### Point defects in crystals that contain sulfur: change in volume per atom and distance to the site's neighbours

For 19 point defects in crystals that contain sulfur, the change in volume per atom and distance to the site's neighbours given below were calculated with PET-MAD-S 1.6, using UPET 0.3.1.

```
crystal	crystal structure	defect	change in volume (%)	mean distance to neighbours (Å)
InS	Pnnm	25% Te	-7.776	2.793
SnS	rock salt	Cu-doped, cell of 32 atoms	-3.252	2.745
CuInS2	I-42d	25% Ga	-3.085	2.321
Pb3SeS2	P-3m1	Al-doped, cell of 36 atoms	-1.912	2.604
InAgS2	I-42d	25% Zn	-1.770	2.390
Ti4TeS3	P-6m2	25% W	-1.234	2.450
Cu2HgGeS4	I-42m	Ag-doped, cell of 32 atoms	-0.657	2.526
ZrHfGe2S2	P4mm	12.5% Si	-0.571	2.674
Ge4Te3S	Cm	6.25% Ga	-0.362	2.611
Zr2CS	P6_3/mmc	6.25% Hf	-0.251	2.289
PbS	I4/mmm	6.25% Sb, −0.5% biaxial strain in the (001) plane	-0.159	2.912
MgZn3Se3S	Pm	Al-doped, cell of 32 atoms	0.244	2.429
Ni3S2	R32	7.14% Cl, −3% biaxial strain in the (0001) plane	0.524	2.342
ReTeS	F-43m	12.5% As	0.573	2.472
CdS	NiAs type	Se-doped, cell of 36 atoms	0.720	2.802
Cd2SeS	P-4m2	As-doped, cell of 32 atoms	0.914	2.560
CuS2	Pa-3	6.25% Se	1.269	2.169
ZnHgSeS	Cm	25% Au, −3% biaxial strain in the (10-10) plane	1.430	2.523
IrS2	Pa-3	12.5% Sb	6.568	2.593
```

The change in volume per atom does not vary in any consistent way with the distance to the site's neighbours among these crystals. The largest and smallest values of the change in volume per atom are those of IrS2 with 12.5% Sb (6.568 %) and InS with 25% Te (−7.776 %).